## Crystals of two elements, computed formation energy, Poisson's ratio and Young's modulus

The following table contains the formation energy, Poisson's ratio and Young's modulus of 7 crystals of two elements. All values are calculated, using PW91 in VASP 6.6.1.

```
crystal    structure  formation energy (eV/atom)  Poisson's ratio  Young's modulus (GPa)
SiC      zinc blende                       −0.28           0.1584                 435.11
SiC        rock salt                        0.49           0.1866                 453.73
Nb3W          P4/mmm                       −0.02           0.4094                 109.41
AlRu       CsCl type                       −0.66           0.2809                 268.97
TiRu       CsCl type                       −0.76           0.2872                 274.18
ScN        rock salt                       −1.97           0.1914                 373.69
GeTe             R3m                       −0.10           0.2120                  57.59
```

There is a general tendency for the Poisson's ratio to be lower in crystals whose Young's modulus is higher. Comparing TiRu with GeTe gives a counterexample. The Young's modulus is higher for TiRu (274.18 GPa against 57.59 GPa), while the Poisson's ratio is higher (0.2872 against 0.2120). The Poisson's ratio ranges from 0.1584 for SiC (zinc blende) to 0.4094 for Nb3W.